Calculated surface energy and work function for films that contain yttrium

The table lists surface energy and work function for 10 films that contain yttrium, all calculated at the r2SCAN level with VASP 6.6.1.

| crystal | crystal structure | film | surface energy (J/m²) | work function (eV) |
|---|---|---|---|---|
| YTi2S4I(101) | P4/mmm | 12.4 Å | 0.3 | 4.78 |
| YSe(001) | rock salt | 14.2 Å | 0.5 | 2.77 |
| YAs(001) | rock salt | 11.5 Å | 0.7 | 3.89 |
| YMgAg(10-10) | P-62m | 19.6 Å | 1.2 | 3.21 |
| YPd2Ge2(100) | I4/mmm | 4.2 Å | 1.3 | 4.52 |
| YP5(001) | P2_1/m | 15.5 Å | 1.6 | 3.88 |
| YIr(110) | CsCl type | 19.1 Å | 1.6 | 3.80 |
| YCu2Si2(100) | I4/mmm | 3.9 Å | 1.7 | 4.03 |
| YRh2Si2(100) | I4/mmm | 4.0 Å | 2.0 | 4.31 |
| YNbN2(11-20) | P6_3/mmc | 7.9 Å | 2.4 | 3.15 |

At 4.78 eV, the work function of YTi2S4I(101) is the largest in the set, while YSe(001) sits at the bottom with 2.77 eV. Here the work function gives no useful hint about the surface energy. Similar work function, different surface energy: YAs(001) has 3.89 eV and 0.7 J/m², YP5(001) has 3.88 eV and 1.6 J/m².